# Computed band gap, effective electron mass and mean nearest-neighbour distance of selected crystals of three elements

This file covers 6 crystals of three elements. Their band gap, effective electron mass and mean nearest-neighbour distance are results of calculations with PBEsol in VASP, not measured values.

| crystal | band gap (eV) | electron mass (mₑ) | mean nearest-neighbour distance (Å) |
|---|---|---|---|
| Mg3Cd2O5 (I4/mmm) | 0.81 | 0.226 | 2.16 |
| Hf5SiN8 (R-3m) | 0.96 | 0.332 | 2.03 |
| Be2Cd3Te5 (R3m) | 1.05 | 0.111 | 2.61 |
| Ba3GeS4 (Pm-3m) | 1.17 | 0.211 | 3.10 |
| Zn3Se2S (P3m1) | 1.32 | 0.117 | 2.38 |
| K3LiO2 (Pn-3m) | 1.61 | 0.421 | 2.64 |

As a tendency, the mean nearest-neighbour distance is larger for crystals whose band gap is larger. Hf5SiN8 and Mg3Cd2O5 run against the tendency: with a band gap of 0.96 eV against 0.81 eV, Hf5SiN8 has the larger band gap, whereas its mean nearest-neighbour distance, 2.03 Å against 2.16 Å, is smaller. Of the crystals listed, K3LiO2 has the largest band gap (1.61 eV) and Mg3Cd2O5 the smallest (0.81 eV). The band gaps in this set were obtained with PBEsol, which usually gives values smaller than those measured.